I calculated the effective electron mass, minimum direct gap and effective hole mass of 8 sheets that contain sulfur with LDA. The program used was GPAW 26.7.0 with local orbitals. The results are collected in the table. The atomic positions and cells were relaxed with r2SCAN+D3(BJ) beforehand.

```
crystal            form  electron mass (mₑ)  minimum direct gap (eV)  hole mass (mₑ)
GaIn3Se3S      2 layers               0.173                    1.025             2.3
MoS2           3 layers               0.445                    1.559             0.8
SnSeS          3 layers               0.340                    1.015             0.7
W2TeSe2S   single layer               0.449                    1.456             0.5
Sn2SeS3    single layer               0.346                    1.132             0.4
Mo2SeS3    single layer               0.470                    1.625             0.4
Hf2SnS6    single layer               0.461                    1.403             0.3
HfPtSe2S2  single layer               0.389                    0.883             0.3
```

Of all crystals in the table, Mo2SeS3 has the largest effective electron mass, at 0.470 mₑ. GaIn3Se3S has the smallest effective electron mass, at 0.173 mₑ. When the effective electron mass is larger, the minimum direct gap is usually larger too. Comparing Hf2SnS6 and MoS2 shows an exception. The effective electron mass is larger for Hf2SnS6 (0.461 mₑ) than for MoS2 (0.445 mₑ). The minimum direct gap, however, is smaller for Hf2SnS6 (1.403 eV) than for MoS2 (1.559 eV).